The table below lists the calculated density, maximum atomic spin moment and mean nearest-neighbour distance of 6 crystals of space group C2, obtained with PBEsol in VASP. Keep in mind that the mean atomic mass follows from the formula alone.

| crystal | density (g/cm³) | max. spin moment of an atom (μB) | mean nearest-neighbour distance (Å) | mean atomic mass (u) |
|---|---|---|---|---|
| Co4Rh3Ru5 | 11.75 | 1.14 | 2.5260 | 87 |
| Li7Mn4IrO12 | 5.23 | 3.48 | 1.9594 | 27 |
| FeCuP2O7 | 4.10 | 3.91 | 1.6212 | 27 |
| Ni4WMo3O16 | 6.48 | 1.47 | 1.8724 | 40 |
| Fe5Ni3 | 8.67 | 2.54 | 2.4162 | 57 |
| YTiTa2O8 | 7.71 | 0.82 | 1.9603 | 52 |

As a rule, though not without exceptions, a larger maximum atomic spin moment goes with a lower density in this table. Against the tendency, Co4Rh3Ru5 combines a larger maximum atomic spin moment than YTiTa2O8 (1.14 μB against 0.82 μB) with a density that is higher (11.75 g/cm³ against 7.71 g/cm³). Of all entries, FeCuP2O7 shows the largest maximum atomic spin moment (3.91 μB), while YTiTa2O8 shows the smallest (0.82 μB).